## Iron-doped crystals that contain oxygen: gap between filled and empty levels, maximum atomic spin moment, distance to the site's neighbours and change in volume per atom

This table holds calculated gap between filled and empty levels, maximum atomic spin moment, distance to the site's neighbours and change in volume per atom for 13 iron-doped crystals that contain oxygen. The method was HSE06, and the program was the unnamed code.

```json
[
  {"crystal": "In2O3", "crystal structure": "R-3c", "defect": "Fe-doped, cell of 40 atoms", "gap between filled and empty levels (eV)": 2.65, "max. spin moment of an atom (μB)": 4.2, "mean distance to neighbours (Å)": 2.082, "change in volume (%)": -1.281},
  {"crystal": "Ga2O3", "crystal structure": "C2/m", "defect": "Fe-doped, cell of 40 atoms", "gap between filled and empty levels (eV)": 4.10, "max. spin moment of an atom (μB)": 4.2, "mean distance to neighbours (Å)": 2.031, "change in volume (%)": 0.431},
  {"crystal": "BaLa2PdO5", "crystal structure": "P4/mbm", "defect": "Fe-doped, cell of 36 atoms", "gap between filled and empty levels (eV)": 3.27, "max. spin moment of an atom (μB)": 3.5, "mean distance to neighbours (Å)": 1.971, "change in volume (%)": 0.027},
  {"crystal": "Bi2SeO2", "crystal structure": "I4/mmm", "defect": "Fe-doped, cell of 25 atoms", "gap between filled and empty levels (eV)": 1.10, "max. spin moment of an atom (μB)": 4.0, "mean distance to neighbours (Å)": 1.967, "change in volume (%)": -1.368},
  {"crystal": "InGaZnO4", "crystal structure": "R3m", "defect": "Fe-doped, cell of 49 atoms", "gap between filled and empty levels (eV)": 2.77, "max. spin moment of an atom (μB)": 4.1, "mean distance to neighbours (Å)": 1.958, "change in volume (%)": 0.262},
  {"crystal": "Nb2O5", "crystal structure": "C2/c", "defect": "Fe-doped, cell of 28 atoms", "gap between filled and empty levels (eV)": 2.23, "max. spin moment of an atom (μB)": 2.1, "mean distance to neighbours (Å)": 1.871, "change in volume (%)": -2.912},
  {"crystal": "Ta2O5", "crystal structure": "Cmmm", "defect": "Fe-doped, cell of 28 atoms", "gap between filled and empty levels (eV)": 1.32, "max. spin moment of an atom (μB)": 2.4, "mean distance to neighbours (Å)": 1.858, "change in volume (%)": -2.890},
  {"crystal": "HfO2", "crystal structure": "P4_2/nmc", "defect": "Fe-doped, cell of 48 atoms", "gap between filled and empty levels (eV)": 2.14, "max. spin moment of an atom (μB)": 3.4, "mean distance to neighbours (Å)": 1.796, "change in volume (%)": 1.073},
  {"crystal": "In2Si2O7", "crystal structure": "C2/m", "defect": "Fe-doped, cell of 44 atoms", "gap between filled and empty levels (eV)": 2.35, "max. spin moment of an atom (μB)": 3.2, "mean distance to neighbours (Å)": 1.793, "change in volume (%)": 1.101},
  {"crystal": "Y2Si2O7", "crystal structure": "P2_1/m", "defect": "Fe-doped, cell of 44 atoms", "gap between filled and empty levels (eV)": 2.63, "max. spin moment of an atom (μB)": 3.1, "mean distance to neighbours (Å)": 1.764, "change in volume (%)": 0.524},
  {"crystal": "GeO2", "crystal structure": "P3_121", "defect": "Fe-doped, cell of 27 atoms", "gap between filled and empty levels (eV)": 2.39, "max. spin moment of an atom (μB)": 3.2, "mean distance to neighbours (Å)": 1.762, "change in volume (%)": 1.601},
  {"crystal": "SiO2", "crystal structure": "P3_221", "defect": "Fe-doped, cell of 27 atoms", "gap between filled and empty levels (eV)": 2.30, "max. spin moment of an atom (μB)": 3.2, "mean distance to neighbours (Å)": 1.751, "change in volume (%)": 2.504},
  {"crystal": "BaSc2Se4O12", "crystal structure": "P-1", "defect": "Fe-doped, cell of 38 atoms", "gap between filled and empty levels (eV)": 3.03, "max. spin moment of an atom (μB)": 3.0, "mean distance to neighbours (Å)": 1.725, "change in volume (%)": -1.164}
]
```

A larger distance to the site's neighbours tends to go with a larger maximum atomic spin moment, though not without exceptions. Fe-doped Nb2O5 and Fe-doped GeO2 go against this tendency. The distance to the site's neighbours of Fe-doped Nb2O5 is 1.871 Å and that of Fe-doped GeO2 is 1.762 Å, but the maximum atomic spin moment of Fe-doped Nb2O5, 2.1 μB, is smaller than that of Fe-doped GeO2, 3.2 μB. Averaged over the 3 crystals that contain silicon, the distance to the site's neighbours is 1.769 Å, against 1.902 Å for the rest. Of all entries, Fe-doped In2O3 has the largest distance to the site's neighbours (2.082 Å) and Fe-doped BaSc2Se4O12 the smallest (1.725 Å).